Crystals that contain cobalt and their degree of spin polarisation near the Fermi level, formation energy and volume per atom

Below you will find 10 crystals that contain cobalt. Their degree of spin polarisation near the Fermi level, formation energy and volume per atom were computed with PBEsol in VASP.

| crystal | degree of spin polarisation (%) | formation energy (eV/atom) | volume per atom (Å³) |
|---|---|---|---|
| Fe6CoNi2Pd (P4mm) | 46 | 0.0291 | 11.4 |
| Fe2Co3Pd3 (R-3m) | 71 | 0.1017 | 12.5 |
| Co3Ni (P-6m2) | 68 | -0.0022 | 10.4 |
| TiAl3Co3W (R-3m) | 28 | -0.2006 | 12.9 |
| Co3Ni2Ru3 (Pmm2) | 3 | 0.1137 | 11.4 |
| LaCoCuGe2 (I-4m2) | 37 | -0.5560 | 17.2 |
| Co3Pb2 (R-3m) | 59 | 0.3193 | 16.1 |
| CoRh (Pm) | 12 | 0.0822 | 12.2 |
| Al5Co3 (Im-3m) | 7 | -0.3587 | 12.2 |
| CoPt (Imm2) | 57 | -0.0590 | 12.9 |

Fe2Co3Pd3 comes out on top in degree of spin polarisation near the Fermi level, at 71 %, while Co3Ni2Ru3 sits at the bottom with 3 %. Sorting by degree of spin polarisation near the Fermi level does not bring any clear order into formation energy for this set.